Calculated formation energy and Young's modulus for crystals that contain tellurium

Unnamed-code calculations at the PBEsol level provide the formation energy and Young's modulus listed here for 16 crystals that contain tellurium.

```
crystal	formation energy (eV/atom)	Young's modulus (GPa)
AgInTe2 (R3m)	-0.17	29.34
InTlTe5 (C2)	-0.11	33.91
TlAgHg2Te4 (I-42m)	-0.10	36.15
Mg2ZnCdTe4 (Pm)	-0.59	36.88
Mg2ZnCd3Te6 (P31m)	-0.52	37.11
CdAg2SnTe3S (Cc)	-0.19	37.21
MgZnCd2Te4 (Amm2)	-0.49	40.33
BeCd5Te4Se2 (P3m1)	-0.39	41.78
Ag2SiTe3 (Cmc2_1)	-0.02	42.29
In2TeS (Pmn2_1)	-0.36	43.12
Zn2Cd4Te3Se3 (Cm)	-0.47	45.79
Zn3HgTe3S (Pmm2)	-0.38	58.28
CdPb3Te4 (Pm-3m)	-0.32	61.37
Cd3PbTe4 (Pm-3m)	-0.26	61.98
GeTe (R3m)	-0.10	80.07
Th2SiGeTe2 (P4/mmm)	-0.98	125.99
```

Formation energy ranges from -0.98 eV/atom for Th2SiGeTe2 to -0.02 eV/atom for Ag2SiTe3. In these data, formation energy and Young's modulus do not appear to be related in any clear way. Of the crystals in the table, 4 contain silver. Their mean formation energy is -0.12 eV/atom, while the remaining ones average -0.41 eV/atom.

These results do not establish that all of the crystals can be made, and some exist only on paper.